Density and elastic constant C33 of crystals that contain tellurium

The values of density and elastic constant C33 shown here for 15 crystals that contain tellurium were obtained from calculations with MACE-MPA-0, run in MACE.

| crystal | structure | density (g/cm³) | C33 (GPa) |
|---|---|---|---|
| CdPb3Te4 | R-3m | 7.7 | 60.1 |
| YAuTeO | P3m1 | 7.6 | 82.0 |
| Sn2Pb2Te3Se | P4/mmm | 7.0 | 97.2 |
| ZnAu2SnTe4 | I-42m | 6.9 | 48.4 |
| CdHg2Te3 | P3m1 | 6.7 | 61.3 |
| EuZnTe2 | R-3m | 6.6 | 79.6 |
| MgHg2Te3 | P3m1 | 6.2 | 60.2 |
| Ge3Te2S | I4/mmm | 5.6 | 123.7 |
| MgHgTeSe | P3m1 | 5.5 | 65.5 |
| Ba2TiTe4 | I4/mmm | 5.4 | 71.5 |
| AlCuTe2 | R3m | 5.1 | 78.1 |
| ZnBe3Te2S2 | R3m | 4.2 | 134.6 |
| Al2TeS | P4/mmm | 4.1 | 99.5 |
| Na2TeO3 | P-3 | 3.9 | 59.4 |
| Mg4TeSe3 | R3m | 3.3 | 81.4 |

The highest density in the table belongs to CdPb3Te4 (7.7 g/cm³), the lowest to Mg4TeSe3 (3.3 g/cm³). In this table, density and elastic constant C33 show no clear relation to each other. The mean density is 4.6 g/cm³ for the 3 crystals that contain sulfur and 6.0 g/cm³ for all other entries. Sn2Pb2Te3Se and ZnAu2SnTe4 have nearly the same density (7.0 g/cm³ and 6.9 g/cm³), yet their elastic constants C33 differ clearly: 97.2 GPa and 48.4 GPa.